# Density, Debye temperature and elastic constant C11 for a set of crystals of three elements

Listed are 14 crystals of three elements together with their density, Debye temperature and elastic constant C11. The values were calculated in MACE with MACE-MPA-0+D3(BJ).

| crystal | density (g/cm³) | elastic Debye temperature (K) | C11 (GPa) |
|---|---|---|---|
| Hf3TiO8 (P-43m) | 9.2 | 310 | 412 |
| LuGaO3 (R3c) | 8.6 | 419 | 300 |
| LaAlO3 (R-3c) | 6.5 | 604 | 342 |
| SnSiO4 (I4_1md) | 5.8 | 609 | 420 |
| Al2CdTe4 (spinel) | 5.6 | 188 | 63 |
| In4As3P (P-43m) | 5.3 | 225 | 78 |
| AlGa4Sb5 (I-4m2) | 5.3 | 240 | 99 |
| Sc2CdO4 (spinel) | 4.9 | 460 | 182 |
| Al5GaN6 (R32) | 4.0 | 835 | 396 |
| Rb2MnF6 (Fm-3m) | 3.5 | 224 | 33 |
| AlBN2 (P3m1) | 3.4 | 1035 | 414 |
| Na3AsS4 (I-43m) | 2.7 | 254 | 58 |
| Ca3SiO (Pm-3m) | 2.6 | 499 | 122 |
| ZrSiO4 (F-43m) | 2.1 | 308 | 113 |

At the upper end of the elastic constant C11 values stands SnSiO4, with 420 GPa. At the lower end stands Rb2MnF6, with 33 GPa. Crystals with a higher Debye temperature tend, on the whole, to have a higher elastic constant C11 as well. One departure from this pattern concerns Ca3SiO and Hf3TiO8. The Debye temperature of Ca3SiO is higher (499 K against 310 K), while its elastic constant C11 is lower (122 GPa against 412 GPa). Hf3TiO8 and ZrSiO4 have nearly the same Debye temperature, 310 K and 308 K, yet differ clearly in elastic constant C11, with 412 GPa against 113 GPa.